Substitution energy and gap between filled and empty levels of sulfur-doped crystals

The substitution energy and gap between filled and empty levels of 10 sulfur-doped crystals were calculated with PBEsol in the unnamed code and are gathered in the table that follows.

\begin{tabular}{lrrrr}
\hline
crystal & crystal structure & defect & substitution energy (eV) & gap between filled and empty levels (eV) \\
\hline
InCuSe2 & I-42d & S-doped, cell of 32 atoms & -0.20 & 0.00 \\
In3AgP2Te2 & P-4m2 & S-doped, cell of 32 atoms & -0.06 & 0.00 \\
Ga6In2Sb3As5 & P3m1 & S-doped, cell of 48 atoms & 0.18 & 0.00 \\
Al2In2PN3 & Cm & S-doped, cell of 32 atoms & 0.22 & 0.00 \\
AuBr & – & S-doped, sheet, cell of 36 atoms & 0.97 & 0.00 \\
Sc2InN3 & P-3m1 & S-doped, cell of 24 atoms & 1.31 & 0.00 \\
NaLiAsPN4 & I-4 & S-doped, cell of 32 atoms & 1.84 & 0.00 \\
Ge3N4 & P31c & S-doped, cell of 28 atoms & 2.45 & 0.00 \\
BaWO4 & I4\_1/a & S-doped, cell of 24 atoms & 3.09 & 3.39 \\
Sr3Ti2O7 & I4/mmm & S-doped, cell of 48 atoms & 3.99 & 1.46 \\
\hline
\end{tabular}

The substitution energy ranges from -0.20 eV for S-doped InCuSe2 to 3.99 eV for S-doped Sr3Ti2O7. Crystals with a larger gap between filled and empty levels tend to have a higher substitution energy as well, though the trend is not strict. Among the crystals that break the pattern are S-doped BaWO4 and S-doped Sr3Ti2O7, where a larger gap between filled and empty levels for S-doped BaWO4 (3.39 eV against 1.46 eV) goes with a lower substitution energy (3.09 eV against 3.99 eV). Taking only the 5 crystals that contain indium, the substitution energy averages 0.29 eV, whereas the others average 2.47 eV. The energies listed are for neutral defects, with atoms exchanged against the pure elements.